For 9 crystals that contain gallium, the table gives the band gaps that r2SCAN+rVV10 calculations in VASP 6.6.1 yield. The crystal structures come from an earlier relaxation with PBE. The formula alone fixes the mean atomic mass, so this column does not depend on the calculations.

```
crystal,mean atomic mass (u),band gap (eV)
AlGaO3 (Cm),28.9,3.557
AlGaS3 (Cc),38.6,2.555
GaAlP2 (R3m),39.7,1.873
GaAlAs2 (R3m),61.6,1.100
Al3GaSb2As2 (Fmm2),68.0,0.808
Ga2SbN (P3m1),68.8,0.000
GaAlSb2 (R3m),85.1,0.486
GaInSbAs (Pmm2),95.3,0.000
Ga2HgTe4 (I-4),121.5,0.969
```

Crystals with a larger band gap mostly have a lower mean atomic mass. Compare Ga2HgTe4 with Ga2SbN: the band gap is 0.969 eV for Ga2HgTe4 and 0.000 eV for Ga2SbN, while the mean atomic mass is 121.5 u and 68.8 u. So the crystal with the larger band gap here has the higher mean atomic mass. Crystals that contain antimony, 4 in this table, reach a mean band gap of 0.324 eV, while the others average 2.011 eV.